Here we have 17 crystals of three elements, and for each one the volume per atom, effective electron mass and band gap were calculated with PBE+D4, using CP2K 2026.2.

```json
[
  {"crystal": "B3PN2 (Amm2)", "volume per atom (Å³)": 10.9, "electron mass (mₑ)": 0.193, "band gap (eV)": 0.734},
  {"crystal": "Al2SeS (P-6m2)", "volume per atom (Å³)": 22.8, "electron mass (mₑ)": 0.814, "band gap (eV)": 1.192},
  {"crystal": "Ga4AsP3 (P-43m)", "volume per atom (Å³)": 20.8, "electron mass (mₑ)": 0.163, "band gap (eV)": 1.253},
  {"crystal": "MgCdS2 (R-3m)", "volume per atom (Å³)": 18.7, "electron mass (mₑ)": 0.288, "band gap (eV)": 1.402},
  {"crystal": "MgZnSe2 (Cm)", "volume per atom (Å³)": 24.8, "electron mass (mₑ)": 0.137, "band gap (eV)": 1.709},
  {"crystal": "Mg3Zn2O5 (C2/m)", "volume per atom (Å³)": 9.8, "electron mass (mₑ)": 0.271, "band gap (eV)": 2.279},
  {"crystal": "Mg5ZnO6 (Cmmm)", "volume per atom (Å³)": 9.7, "electron mass (mₑ)": 0.305, "band gap (eV)": 2.504},
  {"crystal": "CaCdBr4 (P2/m)", "volume per atom (Å³)": 30.5, "electron mass (mₑ)": 0.368, "band gap (eV)": 2.982},
  {"crystal": "Li4SeS (R-3m)", "volume per atom (Å³)": 16.4, "electron mass (mₑ)": 0.432, "band gap (eV)": 3.314},
  {"crystal": "RbNa3Br4 (Pm-3m)", "volume per atom (Å³)": 32.0, "electron mass (mₑ)": 0.350, "band gap (eV)": 3.631},
  {"crystal": "NaLiC2 (Imm2)", "volume per atom (Å³)": 15.3, "electron mass (mₑ)": 1.186, "band gap (eV)": 3.689},
  {"crystal": "NaBrO3 (P2_13)", "volume per atom (Å³)": 15.5, "electron mass (mₑ)": 2.217, "band gap (eV)": 4.062},
  {"crystal": "K2BrCl (P4/mmm)", "volume per atom (Å³)": 33.9, "electron mass (mₑ)": 0.415, "band gap (eV)": 4.682},
  {"crystal": "BaSr2Cl6 (P-6)", "volume per atom (Å³)": 26.9, "electron mass (mₑ)": 0.562, "band gap (eV)": 4.725},
  {"crystal": "MgCO3 (R-3c)", "volume per atom (Å³)": 9.6, "electron mass (mₑ)": 1.147, "band gap (eV)": 4.955},
  {"crystal": "Li2CO3 (C2/c)", "volume per atom (Å³)": 10.0, "electron mass (mₑ)": 2.119, "band gap (eV)": 5.004},
  {"crystal": "LuPO4 (P6_222)", "volume per atom (Å³)": 13.8, "electron mass (mₑ)": 0.530, "band gap (eV)": 5.474}
]
```

Looking across the table, a larger effective electron mass tends to come with a larger band gap. An exception is Al2SeS: its effective electron mass is larger than that of RbNa3Br4 (0.814 mₑ against 0.350 mₑ), yet its band gap is smaller (1.192 eV against 3.631 eV). The mean effective electron mass is 1.484 mₑ for the 3 crystals that contain carbon and 0.503 mₑ for all the rest. Of all the crystals here, the effective electron mass is largest for NaBrO3 (2.217 mₑ) and smallest for MgZnSe2 (0.137 mₑ).